Results for films that contain arsenic: electron affinity, band gap and ionisation energy

The table lists 12 films that contain arsenic with their electron affinity, band gap and ionisation energy. All values were calculated with PBE in SIESTA 5.4.2. The structures used here come from an earlier relaxation with LDA.

```
crystal	crystal structure	film	electron affinity (eV)	band gap (eV)	ionisation energy (eV)
AlIn4As2P3(11-20)	R3m	6.2 Å	4.522	0.53	5.050
AlInSbAs(11-20)	P3m1	6.4 Å	4.360	0.45	4.811
Ga3As2N(11-20)	P3m1	5.6 Å	4.249	0.63	4.878
Ga2AsP(11-20)	R3m	9.7 Å	4.131	0.83	4.960
InAs(11-20)	wurtzite	6.4 Å	4.082	1.07	5.148
AlGa4As3P2(11-20)	R3m	7.8 Å	3.995	1.09	5.084
Al4InSbAs4(010)	Imm2	8.2 Å	3.993	0.85	4.847
B3SbAs2(100)	Imm2	3.5 Å	3.990	1.10	5.094
In5SbAs2P2(100)	I-4m2	8.6 Å	3.681	0.91	4.594
Al3BAs4(11-20)	R3m	3.8 Å	3.664	1.55	5.216
Ga3AlAs4(010)	Cm	7.9 Å	3.659	1.55	5.206
K2NiAs2(100)	Cmcm	6.4 Å	0.733	0.51	1.238
```

Crystals with a larger band gap tend to have a higher ionisation energy as well. The rule is not strict. Compare In5SbAs2P2(100) and AlIn4As2P3(11-20). The band gap of In5SbAs2P2(100) is larger, at 0.91 eV against 0.53 eV. Yet its ionisation energy is lower: 4.594 eV against 5.050 eV. Among these crystals, the ionisation energy of Al3BAs4(11-20) is highest, namely 5.216 eV. That of K2NiAs2(100) is lowest, namely 1.238 eV.